## Crystals of space group P-42m: band gaps

We calculate the band gaps of 11 crystals of space group P-42m with HSE06@PBE, running GPAW, and collect the results in this table. We take the crystal structures from relaxations carried out with PBE. Unlike the other columns, the mean atomic mass follows from the formula rather than from the calculations.

```
crystal     band gap (eV)  mean atomic mass (u)
Si14GeC              0.69                  29.9
Al2GaInSb4           0.75                  90.7
Si14GeSn             0.86                  36.5
CaCdHg6S8            1.00                 100.8
Al4Sb2AsP            1.26                  57.2
Zr3HfSe8             1.52                  90.3
Zr3HfS8              2.08                  59.1
MgZn2CdSe4           2.10                  72.9
YAl2InN4             2.38                  39.2
Zr3HfO8              6.15                  48.3
ZrHf3O8              6.38                  62.9
```

ZrHf3O8 has the largest band gap in the table, at 6.38 eV, and Si14GeC has the smallest, at 0.69 eV. The mean atomic mass and the band gap show no clear relation in this table.